**Calculated lattice parameter c and Drude plasma energy of crystals of space group Cmcm**

The values in the table below are the lattice parameter c and Drude plasma energy of 15 crystals of space group Cmcm, calculated with PBE using VASP.

| crystal | c (Å) | Drude plasma energy (eV) |
|---|---|---|
| SrPb | 4.7026 | 2.91 |
| SrPd | 4.5581 | 2.17 |
| CaGa | 4.4203 | 4.07 |
| CaSn | 4.3971 | 3.03 |
| BaGe | 4.3480 | 2.03 |
| SrSi | 4.0477 | 2.50 |
| CaGe | 4.0442 | 3.13 |
| CaSi | 3.8998 | 2.95 |
| ScGe | 3.7898 | 3.82 |
| ZrSi2 | 3.6797 | 3.59 |
| HfSi2 | 3.6558 | 3.88 |
| TiSi2 | 3.5790 | 3.11 |
| MoB | 3.0888 | 6.67 |
| NiB | 2.9831 | 4.80 |
| FeB | 2.9458 | 5.10 |

The lattice parameter c and the Drude plasma energy broadly run against each other here, so that a larger lattice parameter c usually comes with a lower Drude plasma energy. CaGa and CaSi go against the trend. With a lattice parameter c of 4.4203 Å, CaGa lies above CaSi at 3.8998 Å, while its Drude plasma energy is higher, at 4.07 eV against 2.95 eV. SrPb and BaGe go against it too, since SrPb has the larger lattice parameter c (4.7026 Å against 4.3480 Å) and yet its Drude plasma energy is higher than that of BaGe (2.91 eV against 2.03 eV). MoB comes out with the highest Drude plasma energy in the table (6.67 eV), and BaGe with the lowest Drude plasma energy (2.03 eV).